This section turns to 7 crystals of three elements, whose effective electron mass and band gap were computed with optB88-vdW as implemented in SIESTA 5.4.2 and are listed in the table that follows. Before these calculations were carried out, the crystal structures had been relaxed with a different method, PBE. The mean atomic mass requires no calculation, since it is fixed by the chemical formula alone.

```
crystal	structure	electron mass (mₑ)	mean atomic mass (u)	band gap (eV)
Sc3InO6	R3	0.61	34.6	3.8
Sc4InN5	C2/m	0.42	36.5	0.8
AlInP2	P3m1	0.39	50.9	1.2
LiGaS2	I-42d	0.34	35.2	2.8
Ge2Se3S	P1	0.34	69.0	1.5
Al3P3N8	R-3m	0.29	20.4	0.6
Y4AlN5	R-3m	0.23	45.3	0.4
```

There is a general tendency for the effective electron mass to increase along with the band gap: a larger band gap usually goes together with a larger effective electron mass. LiGaS2 runs against this tendency: its band gap of 2.8 eV is larger than that of Sc4InN5 (0.8 eV), yet its effective electron mass, 0.34 mₑ, is smaller than the 0.42 mₑ found for Sc4InN5.